## Crystals of space group I2_12_12_1 that contain selenium: lattice parameter c, minimum direct gap and lattice parameter b

This table holds lattice parameter c, minimum direct gap and lattice parameter b of 6 crystals of space group I2_12_12_1 that contain selenium. Each value is a PBE result from VASP 6.6.1.

```
crystal   c (Å)  minimum direct gap (eV)  b (Å)
SiSeS      8.98                    2.517   5.93
GeSeS      9.38                    1.891   6.06
SnSeS     10.16                    1.571   6.35
LiInTeSe  12.30                    1.435   6.38
ZnCdSeS   11.54                    1.013   5.85
ZnCdTeSe  12.46                    0.683   6.17
```

The minimum direct gap ranges from 0.683 eV for ZnCdTeSe to 2.517 eV for SiSeS. Mostly, the minimum direct gap is smaller in crystals whose lattice parameter c is larger. LiInTeSe and ZnCdSeS go against this. LiInTeSe has the larger lattice parameter c (12.30 Å against 11.54 Å), yet its minimum direct gap is larger: 1.435 eV against 1.013 eV. Only one element changes in the series SiSeS 2.517 eV, GeSeS 1.891 eV, SnSeS 1.571 eV. The minimum direct gap falls at every step down the group.